This table contains calculated surface energy and work function for 12 films with (100) faces. Method: r2SCAN. Program: unnamed code.

| crystal | crystal structure | film | surface energy (J/m²) | work function (eV) |
|---|---|---|---|---|
| Ni2PtRu3(100) | Pmma | 3.7 Å | 2.5 | 5.1 |
| RuB2(100) | Pmmn | 10.0 Å | 2.7 | 5.0 |
| Al4CoNiRu2(100) | I4/mmm | 10.4 Å | 2.3 | 4.8 |
| Ca2CuCl2O2(100) | I4/mmm | 5.7 Å | 1.0 | 4.8 |
| YPd2Ge2(100) | I4/mmm | 4.2 Å | 1.3 | 4.5 |
| ThAu2Si2(100) | I4/mmm | 6.5 Å | 1.2 | 4.4 |
| ThPt2B2C(100) | I4/mmm | 5.7 Å | 2.1 | 4.3 |
| ThOsSi3(100) | I4mm | 12.6 Å | 1.6 | 4.2 |
| Ta6Nb(100) | C2/m | 5.1 Å | 2.8 | 4.1 |
| Hf2TiN3(100) | P2_1/m | 16.2 Å | 2.6 | 3.9 |
| Nb8Sn(100) | I4/mmm | 9.8 Å | 2.6 | 3.8 |
| BaPtSi3(100) | I4mm | 6.6 Å | 0.9 | 3.6 |

Across the table, the work function ranges from 3.6 eV for BaPtSi3(100) to 5.1 eV for Ni2PtRu3(100). The data give no consistent trend of surface energy with work function. For the 3 entries that contain ruthenium, the mean work function is 5.0 eV, compared with 4.2 eV for all other entries.